A table of crystals of space group Cmmm that contain oxygen with bulk modulus, minimum optical phonon frequency and Young's modulus

The bulk modulus, minimum optical phonon frequency and Young's modulus below are computed values. We got them with PET-OMat-S in UPET 0.3.1, for 8 crystals of space group Cmmm that contain oxygen.

```
crystal,bulk modulus (GPa),min. optical phonon at Γ (cm⁻¹),Young's modulus (GPa)
BaNi3O4,70.25,113.29,105.40
HfNbO4,207.57,100.45,216.86
Ta3VO8,182.04,89.53,214.48
TiMnO4,200.30,74.87,209.24
Re2MoO9,139.90,26.60,248.04
TaV4RuO12,201.96,-237.10,250.63
W2MoO9,164.09,-323.68,264.61
W2SO9,159.52,-719.15,290.73
```

Which crystal has the highest minimum optical phonon frequency? That's BaNi3O4, at 113.29 cm⁻¹. The lowest belongs to W2SO9, at −719.15 cm⁻¹. Now compare the Young's modulus with the minimum optical phonon frequency. A higher Young's modulus mostly comes with a lower minimum optical phonon frequency. The trend isn't perfect. Compare HfNbO4 with TiMnO4. Young's modulus: 216.86 GPa and 209.24 GPa. Minimum optical phonon frequency: 100.45 cm⁻¹ and 74.87 cm⁻¹. So HfNbO4 has the higher Young's modulus, but its minimum optical phonon frequency is higher. The table lists phonon frequencies. A negative number in it is really an imaginary frequency. And an imaginary frequency means the structure isn't stable in this form.